# Calculated mean nearest-neighbour distance, density and formation energy of crystals of space group Pmn2_1

This table gives calculated values, not measured ones: the mean nearest-neighbour distance, density and formation energy of 10 crystals of space group Pmn2_1, obtained with PET-OMat-S in UPET 0.3.1.

```
crystal    mean nearest-neighbour distance (Å)  density (g/cm³)  formation energy (eV/atom)
TiAl2Pt                                 2.6931              8.0                     -0.7093
TiPdSi2                                 2.5562              6.0                     -0.5217
MgZnSe2                                 2.5112              4.1                     -0.9716
Ag3AsS4                                 2.3480              4.7                     -0.0934
Ni4SiGe                                 2.3431              8.1                     -0.4188
Mn2CoAuP2                               2.2947              8.9                     -0.1689
InBAsP                                  2.1414              5.0                      0.0068
NdCoB2                                  2.0715              7.2                     -0.2185
VWC                                     2.0530             11.6                     -0.3355
HgGeB2C                                 1.9529              6.8                      0.5209
```

Where the mean nearest-neighbour distance is larger, the formation energy is mostly lower. The tendency does not hold between Ag3AsS4 and VWC: the mean nearest-neighbour distance is 2.3480 Å for Ag3AsS4 and 2.0530 Å for VWC, but the formation energy is -0.0934 eV/atom for Ag3AsS4 and -0.3355 eV/atom for VWC, so Ag3AsS4 has the higher formation energy. The 3 crystals that contain boron have a mean formation energy of 0.1031 eV/atom, the others a mean of -0.4599 eV/atom. Of all entries, HgGeB2C reaches the highest formation energy (0.5209 eV/atom), while MgZnSe2 shows the lowest (-0.9716 eV/atom).